Densities for a set of crystals of space group Pm-3n

Using PBEsol as implemented in the unnamed plane-wave code, the densities of 11 crystals of space group Pm-3n were calculated. The results are shown below. The mean atomic mass is taken from the formula of each crystal, not from the calculations.

| crystal | density (g/cm³) | mean atomic mass (u) |
|---|---|---|
| K | 0.91 | 39.10 |
| Rb | 1.63 | 85.47 |
| Be | 1.88 | 9.01 |
| Ga | 6.38 | 69.72 |
| Sb | 7.60 | 121.76 |
| Te | 7.75 | 127.60 |
| Mn | 8.77 | 54.94 |
| Mo | 10.24 | 95.95 |
| Nb3Tl | 10.89 | 120.77 |
| Mo3Ir | 13.22 | 120.02 |
| Ir | 21.83 | 192.22 |

Of all entries, K has the lowest density at 0.91 g/cm³, and Ir the highest at 21.83 g/cm³. The mean atomic mass and the density tend to rise together: a higher mean atomic mass usually comes with a higher density.

Not every pair follows the pattern. For Sb and Mo, the mean atomic masses are 121.76 u and 95.95 u, so Sb has the higher mean atomic mass, yet the densities are 7.60 g/cm³ and 10.24 g/cm³, and the density of Sb is the lower one. Each atom of Sb takes up more room than one of Mo (26.59 Å³ against 15.56 Å³). Because density is mean atomic mass over volume per atom, this explains why Sb is less dense despite its heavier atoms.